## A table of density of states near the Fermi level and maximum atomic spin moment for manganese-doped crystals

The density of states near the Fermi level and maximum atomic spin moment given below for 11 manganese-doped crystals come from calculations with PBE in CP2K 2026.2. Each structure was first relaxed with PBEsol, and these calculations started from the result.

| crystal | crystal structure | defect | DOS within 0.4 eV of the Fermi level (states/eV per atom) | max. spin moment of an atom (μB) |
|---|---|---|---|---|
| Nb2W2CN3 | Pm | Mn-doped, cell of 24 atoms | 0.182 | 2.773 |
| Co2CuBiO4 | C2/m | Mn-doped, cell of 32 atoms | 0.291 | 3.844 |
| TiTaC2 | R-3m | Mn-doped, cell of 28 atoms | 0.318 | 2.418 |
| TiNbSi4 | F222 | Mn-doped, cell of 36 atoms | 0.326 | 1.911 |
| WMoN2 | P3m1 | Mn-doped, cell of 32 atoms | 0.385 | 3.264 |
| Al6Cu2Ru | P-3m1 | Mn-doped, cell of 36 atoms | 0.422 | 2.591 |
| Ti2AlC | P6_3/mmc | Mn-doped, cell of 32 atoms | 0.432 | 1.746 |
| TiN | rock salt | Mn-doped, cell of 32 atoms | 0.439 | 3.598 |
| Ba2MgInGe2 | Pmm2 | Mn-doped, cell of 24 atoms | 0.478 | 3.955 |
| NiCuS2 | P3m1 | Mn-doped, cell of 36 atoms | 0.482 | 3.465 |
| PdPtTe4 | P2/m | Mn-doped, cell of 24 atoms | 0.547 | 0.000 |

Mn-doped Ba2MgInGe2 stands out with the largest maximum atomic spin moment, 3.955 μB, whereas the smallest value, 0.000 μB, is found for Mn-doped PdPtTe4. Across this set, knowing the density of states near the Fermi level of a crystal says little about its maximum atomic spin moment. Although the density of states near the Fermi level is almost identical for Mn-doped Ti2AlC (0.432 states/eV per atom) and Mn-doped TiN (0.439 states/eV per atom), the maximum atomic spin moment is 1.746 μB for the former and 3.598 μB for the latter.